This table gives calculated minimum direct gap, electron affinity and mean nearest-neighbour distance for 14 films with (100) faces. The method is r2SCAN, and the program is the unnamed code.

| crystal | crystal structure | film | minimum direct gap (eV) | electron affinity (eV) | mean nearest-neighbour distance (Å) |
|---|---|---|---|---|---|
| MgGa2SiN4(100) | I-42m | 11.4 Å | 0.46 | 5.6 | 1.820 |
| MgTaNbO6(100) | P-42_1m | 9.5 Å | 3.30 | 5.0 | 1.908 |
| Ag2S3(100) | Fdd2 | 9.0 Å | 1.06 | 4.6 | 2.242 |
| PbSe2(100) | I4/mcm | 12.8 Å | 0.68 | 4.6 | 2.621 |
| Cu2GeSe2S(100) | Cmc2_1 | 17.3 Å | 0.54 | 4.4 | 2.286 |
| La2SbTe3(100) | P4/nmm | 8.8 Å | 0.39 | 4.4 | 3.120 |
| Ga2O3(100) | Pbcn | 14.7 Å | 3.04 | 3.8 | 1.911 |
| Ga5Sb3As2(100) | Imm2 | 4.2 Å | 1.60 | 3.8 | 2.485 |
| LaTaSi2O8(100) | I-4m2 | 10.3 Å | 3.50 | 3.8 | 1.725 |
| Cu2SiS3(100) | Cmc2_1 | 5.4 Å | 2.12 | 3.6 | 2.156 |
| Ca2SnO4(100) | Pbam | 5.7 Å | 2.02 | 3.5 | 2.105 |
| Sc4AlN5(100) | I4/m | 6.9 Å | 1.60 | 2.3 | 2.054 |
| LiSiNO(100) | Pca2_1 | 7.9 Å | 4.12 | 2.1 | 1.681 |
| Al2O3(100) | C2/m | 17.4 Å | 5.47 | 1.9 | 1.783 |

- As a rule, though not without exceptions, a larger mean nearest-neighbour distance goes with a smaller minimum direct gap in this table.
- The tendency does not hold for Cu2SiS3(100) and MgGa2SiN4(100). The mean nearest-neighbour distance of Cu2SiS3(100) is larger (2.156 Å against 1.820 Å), but its minimum direct gap is larger (2.12 eV against 0.46 eV).
- Among the 6 crystals that contain oxygen, the mean minimum direct gap is 3.58 eV. The other crystals give a mean of 1.06 eV.